# Crystals of space group R3 and their calculated shear modulus and formation energy

In the table below are the shear modulus and formation energy of 14 crystals of space group R3. These values were not taken from elsewhere but calculated by us with SevenNet-0 in SevenNet. It should be kept in mind that these calculations say nothing about whether every crystal listed can be synthesised, and some are known only from theory.

| crystal | shear modulus (GPa) | formation energy (eV/atom) |
|---|---|---|
| LaYSc2O6 | 54.69 | -3.432 |
| ScAlO3 | 89.93 | -3.250 |
| La2ScInO6 | 52.58 | -3.046 |
| LuAl2BiO6 | 85.48 | -2.714 |
| Mg2HfSnO6 | 79.20 | -2.663 |
| Al3InO6 | 96.46 | -2.625 |
| Ti3InO6 | 45.69 | -2.564 |
| Mg2Zn3CdO6 | 37.66 | -1.788 |
| MgZn4CdO6 | 36.26 | -1.586 |
| Li2IrReO6 | 63.16 | -1.514 |
| In3SbO6 | 41.54 | -1.468 |
| Sc2GaInSe6 | 14.98 | -1.015 |
| Ir4Si3Ge | 20.05 | -0.532 |
| GaIn2BiS6 | 15.33 | -0.439 |

Looking across the table, the shear modulus and the formation energy mostly move in opposite directions, so that a higher shear modulus usually comes with a lower formation energy. The comparison between Al3InO6 and LaYSc2O6 runs the other way. Although the shear modulus of Al3InO6 is higher, at 96.46 GPa against 54.69 GPa, its formation energy is higher, at -2.625 eV/atom against -3.432 eV/atom. Among these crystals, GaIn2BiS6 has the highest formation energy, at -0.439 eV/atom, while LaYSc2O6 has the lowest, at -3.432 eV/atom. The 11 crystals that contain oxygen have a mean formation energy of -2.423 eV/atom, against -0.662 eV/atom for the remaining ones.